The following table covers 13 crystals of space group Immm that contain silicon and gives their bulk modulus, maximum zone-centre phonon frequency without LO shift and Debye temperature as calculated with MACE-MPA-0 in MACE.

```json
[
  {"crystal": "Si3SnO8", "bulk modulus (GPa)": 248.1, "max. phonon at Γ, no LO shift (cm⁻¹)": 909.78, "elastic Debye temperature (K)": 866.62},
  {"crystal": "TiSi2SnO8", "bulk modulus (GPa)": 225.9, "max. phonon at Γ, no LO shift (cm⁻¹)": 842.89, "elastic Debye temperature (K)": 806.27},
  {"crystal": "HfSi2GeO8", "bulk modulus (GPa)": 236.9, "max. phonon at Γ, no LO shift (cm⁻¹)": 901.20, "elastic Debye temperature (K)": 734.94},
  {"crystal": "HfSi2SnO8", "bulk modulus (GPa)": 226.1, "max. phonon at Γ, no LO shift (cm⁻¹)": 844.93, "elastic Debye temperature (K)": 675.97},
  {"crystal": "Nb2CoSi2", "bulk modulus (GPa)": 209.3, "max. phonon at Γ, no LO shift (cm⁻¹)": 403.60, "elastic Debye temperature (K)": 586.12},
  {"crystal": "Nb2NiSi2", "bulk modulus (GPa)": 217.2, "max. phonon at Γ, no LO shift (cm⁻¹)": 391.62, "elastic Debye temperature (K)": 584.86},
  {"crystal": "Sc2AlSi2", "bulk modulus (GPa)": 98.8, "max. phonon at Γ, no LO shift (cm⁻¹)": 409.23, "elastic Debye temperature (K)": 576.00},
  {"crystal": "Co4NiSi10", "bulk modulus (GPa)": 192.1, "max. phonon at Γ, no LO shift (cm⁻¹)": 367.55, "elastic Debye temperature (K)": 539.83},
  {"crystal": "Co3Ni2Si10", "bulk modulus (GPa)": 188.2, "max. phonon at Γ, no LO shift (cm⁻¹)": 363.18, "elastic Debye temperature (K)": 523.66},
  {"crystal": "Co2Ni3Si10", "bulk modulus (GPa)": 186.6, "max. phonon at Γ, no LO shift (cm⁻¹)": 354.65, "elastic Debye temperature (K)": 515.00},
  {"crystal": "Nb2PtSi2", "bulk modulus (GPa)": 250.9, "max. phonon at Γ, no LO shift (cm⁻¹)": 437.01, "elastic Debye temperature (K)": 433.28},
  {"crystal": "TiTaSi2", "bulk modulus (GPa)": 164.6, "max. phonon at Γ, no LO shift (cm⁻¹)": 377.98, "elastic Debye temperature (K)": 389.76},
  {"crystal": "CoPd2Si6", "bulk modulus (GPa)": 143.7, "max. phonon at Γ, no LO shift (cm⁻¹)": 331.20, "elastic Debye temperature (K)": 258.08}
]
```

Crystals with a higher bulk modulus mostly have a higher maximum zone-centre phonon frequency without LO shift as well. Compare Co4NiSi10 and Sc2AlSi2. The bulk modulus of Co4NiSi10 is higher, 192.1 GPa against 98.8 GPa, yet its maximum zone-centre phonon frequency without LO shift of 367.55 cm⁻¹ is lower than the 409.23 cm⁻¹ of Sc2AlSi2. At 250.9 GPa, the bulk modulus of Nb2PtSi2 is the highest in the set. Sc2AlSi2 has the lowest, 98.8 GPa.